For 11 films that contain mercury, the table gives mean nearest-neighbour distance and ionisation energy. Everything in it was computed with PBEsol in GPAW 26.7.0.

```
crystal          crystal structure                    film  mean nearest-neighbour distance (Å)  ionisation energy (eV)
CdHgTeSe(11-20)                R3m                   8.9 Å                               2.6493                   5.292
MgHg2Te3(100)                I-4m2                   4.6 Å                               2.7400                   5.288
HgTe(10-10)               wurtzite                  12.0 Å                               2.7730                   4.883
CdHgSeS(11-20)                 R3m                   4.2 Å                               2.4902                   5.619
TlHgSe(001)                      –  7 Å, Tl at the surface                               2.9117                   4.292
ZnCdHgTe3(010)                Imm2                   4.5 Å                               2.6549                   5.181
HgSe(11-20)               wurtzite                   6.5 Å                               2.6048                   5.543
CdHgTeS(11-20)                 R3m                   6.6 Å                               2.5673                   5.332
Hg2PBr(11-20)                  R3m                   4.3 Å                               2.4803                   5.824
Hg2TeSe(11-20)                 R3m                   4.5 Å                               2.6336                   5.170
ZnHgS2(11-20)                  R3m                   4.0 Å                               2.3053                   5.893
```

At the top end for mean nearest-neighbour distance is TlHgSe(001) with 2.9117 Å. At the bottom is ZnHgS2(11-20) with 2.3053 Å. As a rule, a higher ionisation energy goes along with a smaller mean nearest-neighbour distance in this table, though it doesn't hold for every pair. A case that breaks the pattern is MgHg2Te3(100). Its ionisation energy is higher than that of Hg2TeSe(11-20) (5.288 eV vs. 5.170 eV), and still its mean nearest-neighbour distance is larger, 2.7400 Å against 2.6336 Å for Hg2TeSe(11-20).